For 13 single layers, the mean nearest-neighbour distance, density of states near the Fermi level and band gap were calculated with PBE using GPAW and are given below.

| crystal | mean nearest-neighbour distance (Å) | DOS within 0.2 eV of the Fermi level (states/eV per atom) | band gap (eV) |
|---|---|---|---|
| Ge3TeS5 | 2.444 | 0.202 | 0.000 |
| Re2Se3S | 2.457 | 0.266 | 0.000 |
| TaWSeS3 | 2.459 | 0.480 | 0.000 |
| VSnSe3S | 2.484 | 0.466 | 0.000 |
| WSnSe2S2 | 2.498 | 0.253 | 0.000 |
| NbCrSe4 | 2.527 | 0.410 | 0.000 |
| Ga2Ag2Te2SeS | 2.570 | 0.326 | 0.000 |
| TaBiSe2S2 | 2.589 | 0.233 | 0.000 |
| TiSn2Se5S | 2.613 | 0.226 | 0.000 |
| Sn4Te2SeS5 | 2.668 | 0.162 | 0.000 |
| Ta4PSe | 2.675 | 0.395 | 0.000 |
| In2TeSeS | 2.735 | 0.241 | 0.000 |
| Y3Se4 | 2.820 | 0.263 | 0.000 |

The density of states near the Fermi level varies without a discernible dependence on the mean nearest-neighbour distance. The mean nearest-neighbour distance spans from 2.444 Å for Ge3TeS5 to 2.820 Å for Y3Se4. Sn4Te2SeS5 (mean nearest-neighbour distance 2.668 Å, density of states near the Fermi level 0.162 states/eV per atom) and Ta4PSe (mean nearest-neighbour distance 2.675 Å, density of states near the Fermi level 0.395 states/eV per atom) match in mean nearest-neighbour distance but not in density of states near the Fermi level.